Each of the 12 crystals of space group P4/mmm that contain platinum in the table was calculated with PET-OMat-S in UPET, and the table gives the resulting maximum zone-centre phonon frequency without LO shift, elastic constant C12 and formation energy.

```
crystal     max. phonon at Γ, no LO shift (cm⁻¹)  C12 (GPa)  formation energy (eV/atom)
Al2PtRh                                   378.61        215                       -1.00
Co2PtSi3                                  331.08        162                       -0.31
Fe5Ni2Pt3                                 267.98         46                       -0.14
MnFe3Pt2                                  264.54        117                       -0.11
Mn9Ni2Pt                                  252.69        111                       -0.10
FeNi5Pt2                                  245.90         24                       -0.12
Fe2PdPt                                   245.39         43                       -0.15
MnFe2Pt3                                  241.09         92                       -0.27
MnFe2PdPt2                                235.61         71                       -0.21
Mn2PdPt                                   231.21        152                       -0.29
FePdPt2                                   204.38        157                       -0.19
Mn3FePt12                                 201.97        159                       -0.33
```

There is a general tendency for a higher formation energy to go with a lower elastic constant C12. The comparison of Mn9Ni2Pt with Fe2PdPt runs against the tendency: the formation energy of Mn9Ni2Pt is higher (-0.10 eV/atom against -0.15 eV/atom), whereas its elastic constant C12 is higher (111 GPa against 43 GPa). Here, too, the tendency does not hold. For MnFe3Pt2, the formation energy is higher than for MnFe2PdPt2 (-0.11 eV/atom and -0.21 eV/atom), whereas the elastic constant C12 is higher (117 GPa and 71 GPa). In elastic constant C12, the table spans from FeNi5Pt2, at 24 GPa, up to Al2PtRh, at 215 GPa. Separating the table into crystals that contain iron and those that do not gives mean elastic constants C12 of 89 GPa for the 8 in the first group and 160 GPa for the rest.